This table gives calculated values of the density and volume per atom for 11 crystals of two elements, with every calculation done in VASP at the PBE level.

```
crystal  structure  density (g/cm³)  volume per atom (Å³)
SrMg2       I4/mmm             2.36                 31.97
In5Sn          R32             6.93                 27.68
PtSb2         Pa-3            10.38                 23.38
YSi      CsCl type             4.40                 22.09
Al2In    CdI2 type             4.59                 20.37
Zn3Ga         Immm             6.67                 16.54
Pt2Si3       P-3m1             9.68                 16.28
Ta5Si3      I4/mcm            12.80                 16.04
LiAu          R-3m            10.58                 16.01
Al5Ni         C2/m             3.58                 14.98
Ti2O3         Pnma             5.18                  9.21
```

Comparing the density with the volume per atom, no clear relation between the two can be seen for these crystals. Since density is simply the mean atomic mass divided by the volume per atom, it follows directly from these two quantities. For a mass in u and a volume in Å³, the conversion to g/cm³ requires a factor of 1.6605. At 12.80 g/cm³, the density of Ta5Si3 is the highest in the table, whereas SrMg2 has the lowest density, with 2.36 g/cm³.